**Crystals of space group P4mm: calculated density of states near the Fermi level and mean nearest-neighbour distance**

For 17 crystals of space group P4mm, the density of states near the Fermi level and mean nearest-neighbour distance were calculated with LDA using SIESTA 5.4.2, and the results are given below.

| crystal | DOS within 0.2 eV of the Fermi level (states/eV per atom) | mean nearest-neighbour distance (Å) |
|---|---|---|
| Sc2CuAg | 1.23 | 2.73 |
| Nb2CuAg | 0.89 | 2.70 |
| ScZrMnCo | 0.87 | 2.66 |
| V3ZnCu3Pd | 0.64 | 2.52 |
| CoPtSiGe | 0.64 | 2.35 |
| TiAlCu2 | 0.63 | 2.50 |
| CoIrSb2O6 | 0.55 | 2.00 |
| TiAlPt2 | 0.52 | 2.56 |
| GeSnBr2O2 | 0.50 | 2.43 |
| TiTaV2Ge2 | 0.44 | 2.54 |
| Nb2Cr2CN | 0.42 | 2.03 |
| HfTaV2Ge2 | 0.40 | 2.57 |
| Al3NiPtRh | 0.34 | 2.52 |
| TiWSi2Ge2 | 0.33 | 2.65 |
| ZnAlCd | 0.26 | 2.64 |
| TaWSi2Ge2 | 0.24 | 2.65 |
| MoBiN3 | 0.15 | 1.98 |

Sorting by mean nearest-neighbour distance gives no clear order in density of states near the Fermi level.